Maximum atomic spin moment and density of states near the Fermi level for a set of point defects in crystals that contain carbon

The table below lists the maximum atomic spin moment and density of states near the Fermi level of 6 point defects in crystals that contain carbon, calculated with PBE in Quantum ESPRESSO 7.5.

| crystal | crystal structure | defect | max. spin moment of an atom (μB) | DOS within 0.4 eV of the Fermi level (states/eV per atom) |
|---|---|---|---|---|
| LiBC5 | Amm2 | 25% Ni | 0.49 | 0.11 |
| Ti2VCN2 | P-3m1 | Bi-doped, cell of 24 atoms | 1.06 | 0.46 |
| Mn6Ga2CN | P4/mmm | 8.33% Cu | 1.60 | 0.75 |
| Ti2CN | R-3m | Mn-doped, cell of 28 atoms | 1.60 | 0.35 |
| Ti4Cr2CN | P-3m1 | C vacancy, cell of 31 atoms | 2.19 | 0.85 |
| Ti4AlCdC2 | P-6m2 | Fe-doped, cell of 32 atoms | 2.78 | 0.67 |

- Fe-doped Ti4AlCdC2 has the largest maximum atomic spin moment in the table, 2.78 μB, and LiBC5 with 25% Ni the smallest, 0.49 μB.
- As a rule, a higher density of states near the Fermi level goes with a larger maximum atomic spin moment in this table, with some exceptions.
- Compare Bi-doped Ti2VCN2 and Mn-doped Ti2CN: the density of states near the Fermi level is higher for Bi-doped Ti2VCN2 (0.46 states/eV per atom, against 0.35 states/eV per atom), but the maximum atomic spin moment is smaller (1.06 μB, against 1.60 μB).